**Table of surface energy and work function for films with (110) faces**

We calculated the surface energy and work function of 10 films with (110) faces with r2SCAN+SOC in the unnamed plane-wave code. The table collects the results.

```
crystal       crystal structure    film  surface energy (J/m²)  work function (eV)
IrGeP(110)               Pmn2_1  10.1 Å                  1.381               4.931
Ta3WMo2(110)             P4/mmm   9.0 Å                  2.954               4.727
ZrHfC2(110)              P4/mmm   9.4 Å                  1.818               3.970
TaMoN(110)               P4/nmm  10.8 Å                  2.528               3.776
PbBi(110)                P4/mmm   7.5 Å                  0.329               3.951
VRu(110)              CsCl type  12.6 Å                  2.457               4.644
TaVC2(110)               P4/mmm   8.6 Å                  1.479               3.785
InAs(110)             rock salt  12.0 Å                  0.587               4.803
TiRu2Si(110)            Heusler  18.9 Å                  2.690               4.337
TaAlCu2(110)             P4/mmm   4.0 Å                  1.854               4.290
```

Among these crystals, Ta3WMo2(110) has the highest surface energy, at 2.954 J/m², and PbBi(110) the lowest surface energy, at 0.329 J/m². No clear relation between work function and surface energy appears in these data. For ZrHfC2(110) and PbBi(110), the work function is almost the same (3.970 eV, 3.951 eV), while the surface energy differs clearly (1.818 J/m², 0.329 J/m²).